The table collects HSE06 results from the unnamed code for the density, density of states near the Fermi level and mean nearest-neighbour distance of 7 crystals that contain vanadium. Only the mean atomic mass derives from the formula itself, not from the calculations.

| crystal | structure | density (g/cm³) | mean atomic mass (u) | DOS within 0.2 eV of the Fermi level (states/eV per atom) | mean nearest-neighbour distance (Å) |
|---|---|---|---|---|---|
| VSiO2 | R-3m | 4.9 | 27.76 | 0.49 | 1.827 |
| V4C3O | Cmmm | 6.0 | 31.98 | 0.27 | 2.007 |
| V4C3O | R-3m | 6.0 | 31.98 | 0.35 | 2.026 |
| Ta2V2CN | P3m1 | 11.3 | 81.63 | 0.32 | 2.062 |
| Nb4VC2N3 | P-6m2 | 7.7 | 48.86 | 0.36 | 2.181 |
| VRe | CsCl type | 14.4 | 118.58 | 0.31 | 2.607 |
| VMo2 | I4/mmm | 9.3 | 80.95 | 0.39 | 2.654 |

The mean atomic mass and the mean nearest-neighbour distance follow a common tendency, with a higher mean atomic mass generally going with a larger mean nearest-neighbour distance. Ta2V2CN departs from this trend: its mean atomic mass is higher than that of Nb4VC2N3 (81.63 u against 48.86 u), yet its mean nearest-neighbour distance is smaller (2.062 Å against 2.181 Å). Ta2V2CN and VMo2 have nearly the same mean atomic mass (81.63 u and 80.95 u), but their mean nearest-neighbour distance differs clearly (2.062 Å against 2.654 Å). VMo2 has the largest mean nearest-neighbour distance in the table (2.654 Å), and VSiO2 has the smallest mean nearest-neighbour distance (1.827 Å).